Table of crystals that contain niobium with Poisson's ratio, Debye temperature and mean nearest-neighbour distance

Here we collect Poisson's ratio, Debye temperature and mean nearest-neighbour distance of 14 crystals that contain niobium, each value calculated with PBEsol using the unnamed code.

```
crystal	Poisson's ratio	elastic Debye temperature (K)	mean nearest-neighbour distance (Å)
TaNbSi (P3m1)	0.394	262.1	2.54
Nb5W2 (I4/mmm)	0.374	294.5	2.79
NbCo2Mo (Cmmm)	0.353	413.2	2.62
Nb3Cu2 (I4/mmm)	0.342	359.3	2.66
NbIr (P4/mmm)	0.316	371.8	2.78
NbWMo2 (P4/mmm)	0.306	413.3	2.74
NbW8 (I4/mmm)	0.293	376.1	2.72
NbAlO4 (P2_1)	0.290	713.0	1.90
TiNbAl2 (P4/mmm)	0.289	481.5	2.80
TaNbN2 (Pbcm)	0.241	647.0	2.18
HfNbCN (P4/mmm)	0.236	614.7	2.23
TaNbC2 (R-3m)	0.228	657.2	2.22
NbMo2CN2 (P-6m2)	0.227	800.9	2.18
Ta4NbN5 (P-6m2)	0.214	640.3	2.21
```

We see a general tendency for a higher Poisson's ratio to go with a lower Debye temperature. Not every pair follows the pattern. For NbAlO4 and HfNbCN, the Poisson's ratios are 0.290 and 0.236, so NbAlO4 has the higher Poisson's ratio, yet the Debye temperatures are 713.0 K and 614.7 K, and the Debye temperature of NbAlO4 is the higher one.

Among these crystals, 4 contain nitrogen. Their Debye temperature averages 675.7 K, while the rest average 434.2 K. The Debye temperature is highest for NbMo2CN2 (800.9 K) and lowest for TaNbSi (262.1 K). The Poisson's ratio hardly separates NbAlO4 (0.290) from TiNbAl2 (0.289). The Debye temperature does, with 713.0 K against 481.5 K.